**Calculated values of longitudinal speed of sound and estimated Vickers hardness across crystals of three elements**

Using SevenNet at the SevenNet-l3i5 level, we calculated the longitudinal speed of sound and estimated Vickers hardness of 11 crystals of three elements. The results are tabulated below. Note on the mean atomic mass: it follows from the composition and is not an output of the calculations.

| crystal | mean atomic mass (u) | longitudinal speed of sound (km/s) | estimated Vickers hardness (GPa) |
|---|---|---|---|
| Si4GeC5 (R3m) | 24.5 | 9.91 | 18.68 |
| Si5SnC6 (P31m) | 27.6 | 9.35 | 17.93 |
| Ge3Sn3N8 (R-3m) | 49.0 | 6.84 | 15.52 |
| AlB3P4 (P-43m) | 22.9 | 10.11 | 12.88 |
| B3AsP2 (Cmc2_1) | 28.2 | 8.28 | 12.61 |
| Al3SbAs2 (C222) | 58.8 | 5.05 | 3.98 |
| In4As3P (Amm2) | 89.4 | 3.98 | 3.59 |
| In2AsN (P-4m2) | 79.6 | 4.07 | 3.10 |
| Al4InSb5 (Cm) | 83.2 | 3.84 | 2.43 |
| In2SbAs (P3m1) | 106.6 | 3.42 | 2.38 |
| AlIn4Sb5 (Cm) | 109.5 | 3.29 | 1.98 |

Si4GeC5 tops the table for estimated Vickers hardness with 18.68 GPa, while AlIn4Sb5 comes last with 1.98 GPa. Sorting the table by longitudinal speed of sound shows the estimated Vickers hardness generally increasing as well, with some exceptions. The tendency does not hold for AlB3P4 and Si5SnC6. The longitudinal speed of sound is 10.11 km/s for AlB3P4 and 9.35 km/s for Si5SnC6, while the estimated Vickers hardness is 12.88 GPa and 17.93 GPa respectively, so the estimated Vickers hardness of AlB3P4 is lower. Averaged over the 5 crystals that contain indium, the estimated Vickers hardness is 2.70 GPa. The remaining crystals average 13.60 GPa.